## Calculated density of states near the Fermi level, distance to the site's neighbours and change in volume per atom for gallium-doped crystals

We calculated the density of states near the Fermi level, distance to the site's neighbours and change in volume per atom for 10 gallium-doped crystals, using r2SCAN in VASP, and collected the results in the table that follows.

<table>
<tr><th>crystal</th><th>crystal structure</th><th>defect</th><th>DOS within 0.4 eV of the Fermi level (states/eV per atom)</th><th>mean distance to neighbours (Å)</th><th>change in volume (%)</th></tr>
<tr><td>La4Pb3</td><td>I-43d</td><td>Ga-doped, cell of 28 atoms</td><td>0.6</td><td>3.3680</td><td>-1.03</td></tr>
<tr><td>CaHg</td><td>CsCl type</td><td>Ga-doped, cell of 32 atoms</td><td>0.6</td><td>3.2223</td><td>-0.41</td></tr>
<tr><td>Ti3In</td><td>P6_3/mmc</td><td>Ga-doped, cell of 24 atoms</td><td>1.1</td><td>2.8745</td><td>-1.64</td></tr>
<tr><td>Al4Cu</td><td>I4/mmm</td><td>Ga-doped, cell of 25 atoms</td><td>0.3</td><td>2.8359</td><td>0.27</td></tr>
<tr><td>NbAl3</td><td>I4/mmm</td><td>Ga-doped, cell of 36 atoms</td><td>0.1</td><td>2.8203</td><td>-0.10</td></tr>
<tr><td>AuPt3</td><td>Cmmm</td><td>Ga-doped, cell of 32 atoms</td><td>1.0</td><td>2.7688</td><td>-0.66</td></tr>
<tr><td>Pd2Si</td><td>P-62m</td><td>Ga-doped, cell of 27 atoms</td><td>0.2</td><td>2.6468</td><td>0.60</td></tr>
<tr><td>CoSi2</td><td>fluorite</td><td>Ga-doped, cell of 24 atoms</td><td>0.2</td><td>2.4894</td><td>3.22</td></tr>
<tr><td>Ni2MoSi3</td><td>R3m</td><td>Ga-doped, cell of 24 atoms</td><td>0.5</td><td>2.3832</td><td>0.86</td></tr>
<tr><td>Si2GeC</td><td>P3m1</td><td>Ga-doped, cell of 36 atoms</td><td>0.1</td><td>2.2172</td><td>0.44</td></tr>
</table>

Ga-doped La4Pb3 comes out with the largest distance to the site's neighbours in the table, 3.3680 Å, while Ga-doped Si2GeC has the smallest, 2.2172 Å. Looking across the table, a larger change in volume per atom tends to come with a smaller distance to the site's neighbours. Compare Ga-doped Al4Cu with Ga-doped AuPt3. The change in volume per atom is larger for Ga-doped Al4Cu (0.27 % against -0.66 %), but the distance to the site's neighbours of Ga-doped Al4Cu is larger (2.8359 Å against 2.7688 Å). If you split the table, the 4 crystals that contain silicon come to a mean distance to the site's neighbours of 2.4341 Å, and the rest to 2.9816 Å.